### Volume per atom and density of crystals that contain lead

This memo covers 12 crystals that contain lead. Their volume per atom and density come from optB86b-vdW calculations run in VASP and are given in the table that follows. Do not count the mean atomic mass among the computed results. It is fixed by the formula.

```
crystal             structure  volume per atom (Å³)  mean atomic mass (u)  density (g/cm³)
Na2SnPb              P6_3/mmc                30.575                  93.0            5.049
SnPbAs2                   R3m                33.906                 118.9            5.825
MgPb5Te3Se3              P3m1                38.693                 140.0            6.008
Ge2SnPb                 P-4m2                31.285                 117.8            6.252
Sn4PbTe5               I4/mmm                32.592                 132.0            6.726
SiPb3                     R3m                36.054                 162.4            7.481
Ge2SnPb2C                P3m1                25.381                 115.1            7.528
GePb2C                    R3m                25.872                 124.8            8.007
PbTiO3       cubic perovskite                12.189                  60.6            8.257
Ge2SnPb5C4               P3m1                22.248                 112.3            8.384
GaPb                    I-4m2                25.788                 138.5            8.916
PbO2                   rutile                14.629                  79.7            9.050
```

Of the crystals listed, PbO2 has the highest density (9.050 g/cm³) and Na2SnPb has the lowest density (5.049 g/cm³). The table shows an inverse tendency between volume per atom and density. A larger volume per atom mostly comes with a lower density. A counterexample: SiPb3 (volume per atom 36.054 Å³, density 7.481 g/cm³) and Na2SnPb (volume per atom 30.575 Å³, density 5.049 g/cm³). The volume per atom of SiPb3 is larger, yet its density is higher. Density equals mean atomic mass divided by volume per atom. For SiPb3 the volume per atom is larger than for Na2SnPb, but the mean atomic mass is 162.4 u against 93.0 u. The heavier atoms are enough to make SiPb3 the denser crystal. Whether all of these crystals can be made is not something these calculations show, and a few exist only on paper.